Table of distance to the site's neighbours, substitution energy and maximum gap near the Fermi level for point defects in crystals that contain oxygen

For 15 point defects in crystals that contain oxygen, I calculated the distance to the site's neighbours, substitution energy and maximum gap near the Fermi level with r2SCAN+rVV10 in the unnamed code. The results are in the table below.

| crystal | crystal structure | defect | mean distance to neighbours (Å) | substitution energy (eV) | max. gap near the Fermi level (eV) |
|---|---|---|---|---|---|
| SrTiO3 | I4/mcm | Zn-doped, cell of 40 atoms | 2.003 | 9.285 | 1.8 |
| PbTiO3 | P4mm | C-doped, cell of 30 atoms | 2.038 | 8.133 | 0.8 |
| LiNbO2 | P6_3/mmc | As-doped, cell of 32 atoms | 2.406 | 7.478 | 1.3 |
| BaCaTi2O6 | Amm2 | Cs-doped, cell of 40 atoms | 2.915 | 5.881 | 2.6 |
| LaNbO4 | I4_1/a | Re-doped, cell of 48 atoms | 1.853 | 5.659 | 2.5 |
| Mg3Zn2O5 | I4/mmm | Cd-doped, cell of 50 atoms | 2.241 | 4.133 | 2.7 |
| GeO2 | P4_2/mnm | Pt-doped, cell of 24 atoms | 1.974 | 3.857 | 2.2 |
| Sr2SnO4 | Cmce | Bi-doped, cell of 28 atoms | 2.188 | 3.568 | 2.1 |
| ZnO | wurtzite | As-doped, cell of 48 atoms | 2.065 | 3.541 | 1.2 |
| Ba2SnO4 | I4/mmm | Pb-doped, cell of 35 atoms | 2.151 | 2.880 | 2.9 |
| LiNbO3 | R3c | Si-doped, cell of 40 atoms | 1.810 | 2.715 | 3.3 |
| ZrSiO4 | I4_1/amd | V-doped, cell of 48 atoms | 1.754 | 2.342 | 2.9 |
| LiLa2FeO6 | R-3 | Sc-doped, cell of 40 atoms | 2.466 | 1.647 | 1.3 |
| ZnH2O2 | – | Ni-doped, sheet, cell of 45 atoms | 2.062 | 0.811 | 2.2 |
| MnSnO3 | R-3 | Cr-doped, cell of 40 atoms | 2.002 | −0.935 | 1.1 |

In the table, Si-doped LiNbO3 has the largest maximum gap near the Fermi level and C-doped PbTiO3 the smallest maximum gap near the Fermi level, with values of 3.3 eV and 0.8 eV respectively. As far as this table shows, the maximum gap near the Fermi level gives no clear indication of the distance to the site's neighbours. I have treated the defects as neutral, and the energies are stated relative to the pure elements, with which atoms are exchanged.